Here are 11 crystals with the Heusler structure, and for each one we've got the formation energy and lattice parameter a, computed with MACE-MPA-0 using MACE.

```
crystal  formation energy (eV/atom)   a (Å)
MnAlNi2                      -0.425  5.7973
MnRu2Si                      -0.478  5.9280
Ga2RhRu                      -0.540  6.0624
TiNi2Sn                      -0.429  6.1120
MnCuPd2                      -0.233  6.1232
Ni2AuSb                      -0.029  6.2299
CdCo2Hg                       0.446  6.3003
AgPd2Sn                      -0.383  6.5126
CuAu2Sn                      -0.003  6.6299
HfAu2Sn                      -0.266  6.8875
Sr2AuAs                      -0.964  7.6797
```

As far as this table goes, formation energy and lattice parameter a look unrelated.